Bulk modulus, longitudinal speed of sound and Young's modulus of crystals that contain arsenic: calculated values

I ran PET-OMat-S calculations in UPET for 10 crystals that contain arsenic, and the table gives their bulk modulus, longitudinal speed of sound and Young's modulus.

```
crystal       structure  bulk modulus (GPa)  longitudinal speed of sound (km/s)  Young's modulus (GPa)
Al3Ga3AsN5           Cm              142.36                               7.361                 212.53
FeAs4              C2/c               95.41                               5.301                 154.62
Al5GaIn2As8        Imm2               60.76                               4.988                  87.12
AlGa2As3             R3               61.62                               4.983                  96.23
MgVAs2         P6_3/mmc               74.60                               4.938                  99.47
GaIn2AsP2            Cm               57.49                               4.608                  81.19
InAs               Pmmn               59.14                               4.013                  91.56
Sr2CaAsBr3       P4/mmm               32.61                               4.002                  49.76
GaIn5Sb5As           Cm               38.53                               3.466                  50.03
Cd2Ge2Bi2AsP         C2               41.53                               3.205                  43.60
```

In this set, Al3Ga3AsN5 has the highest Young's modulus and Cd2Ge2Bi2AsP the lowest Young's modulus, with values of 212.53 GPa and 43.60 GPa. Crystals with a higher bulk modulus mostly have a higher Young's modulus as well. Al5GaIn2As8 does not follow this: its bulk modulus is higher than that of InAs (60.76 GPa against 59.14 GPa), yet its Young's modulus is lower (87.12 GPa against 91.56 GPa). Averaged over the 3 crystals that contain aluminium, the Young's modulus is 131.96 GPa. For the rest it is 81.46 GPa.